## Results for crystals of space group Pmmm that contain nitrogen, lattice parameter a and lattice parameter b

This log entry collects the lattice parameter a and lattice parameter b of 16 crystals of space group Pmmm that contain nitrogen, calculated at the PBEsol level in Quantum ESPRESSO 7.5.

| crystal | a (Å) | b (Å) |
|---|---|---|
| YIn3N4 | 3.34 | 4.7535 |
| YGa3N4 | 3.10 | 4.5483 |
| YSc5N6 | 3.20 | 4.5465 |
| Zr5HfN6 | 3.21 | 4.5420 |
| Zr5CrN6 | 3.17 | 4.5206 |
| ZrHf3N4 | 3.19 | 4.5115 |
| Hf3NbN4 | 3.16 | 4.4738 |
| Sc2AlInN4 | 3.10 | 4.4630 |
| Hf3VN4 | 3.13 | 4.4380 |
| Hf2TiNbN4 | 3.11 | 4.4051 |
| HfTi2CrN4 | 3.03 | 4.2954 |
| Ti2NbN3 | 3.01 | 4.2749 |
| Ti2NClF2 | 3.04 | 3.8904 |
| Mn3In2Co3N2 | 3.76 | 3.8794 |
| Mn3Ga2Co3N2 | 3.70 | 3.7055 |
| Mn3Al2Co3N2 | 3.69 | 3.6995 |

Knowing the lattice parameter b of a crystal here says little about its lattice parameter a. Range of lattice parameter a: from 3.01 Å for Ti2NbN3 up to 3.76 Å for Mn3In2Co3N2.